## Point defects in crystals that contain silicon, calculated distance to the site's neighbours, change in volume per atom, maximum gap near the Fermi level and maximum atomic spin moment

For 7 point defects in crystals that contain silicon, distance to the site's neighbours, change in volume per atom, maximum gap near the Fermi level and maximum atomic spin moment were calculated with PBEsol using the unnamed code. The results are tabulated below.

| crystal | crystal structure | defect | mean distance to neighbours (Å) | change in volume (%) | max. gap near the Fermi level (eV) | max. spin moment of an atom (μB) |
|---|---|---|---|---|---|---|
| MgSiO3 | C2/c | B-doped, cell of 40 atoms | 1.503 | -2.230 | 4.545 | 0.44 |
| ZrSiO4 | I4_1/a | 12.5% N | 1.738 | 1.623 | 2.706 | 0.49 |
| MgSiN2 | Pna2_1 | Se-doped, cell of 32 atoms | 2.312 | 5.346 | 2.837 | 0.09 |
| SiO2 | rutile | 3.12% N, +1% biaxial strain in the (001) plane | 1.807 | 0.258 | 4.383 | 0.52 |
| SiC | R3m | 14.3% Bi | 2.429 | 14.426 | 0.510 | 0.41 |
| MgZnSi2O6 | R3 | 7.14% V | 1.911 | 0.875 | 2.371 | 0.76 |
| Y2Si2O7 | C2/m | B-doped, cell of 33 atoms | 1.489 | -1.736 | 4.382 | 0.38 |

SiC with 14.3% Bi has the largest change in volume per atom in the table, 14.426 %. The smallest change in volume per atom, -2.230 %, belongs to B-doped MgSiO3. Crystals with a larger change in volume per atom mostly have a larger distance to the site's neighbours. One exception is ZrSiO4 with 12.5% N compared with SiO2 with 3.12% N: its change in volume per atom is larger (1.623 % against 0.258 %), but its distance to the site's neighbours is smaller (1.738 Å against 1.807 Å).